The following table holds formation energy and density of 11 crystals of space group Cm, as computed with SevenNet-0 in SevenNet.

```
crystal      formation energy (eV/atom)  density (g/cm³)
NbSiC2                          -0.0966             5.17
AlGa4P2N3                       -0.2883             4.48
NiPd2Sb4                        -0.3311             8.47
Al5InSbAs4P                     -0.4098             3.91
CoNi2PtSi8                      -0.4243             5.94
Sc3CoBC3                        -0.5562             4.31
Sc2Ge2Te5                       -0.6974             5.42
GaAl3N4                         -1.2248             3.94
Sc4In2O9                        -2.8381             5.15
Hf3GeO8                         -3.0516             7.59
Y2HfGeO7                        -3.0962             5.27
```

The density does not follow the formation energy in any clear way here. Among these crystals, 3 contain oxygen. Their formation energy averages -2.9953 eV/atom, while the rest average -0.5036 eV/atom. Hf3GeO8 and Y2HfGeO7 have nearly the same formation energy (-3.0516 eV/atom and -3.0962 eV/atom), but their density differs clearly: 7.59 g/cm³ against 5.27 g/cm³. The formation energy spans from -3.0962 eV/atom for Y2HfGeO7 to -0.0966 eV/atom for NbSiC2.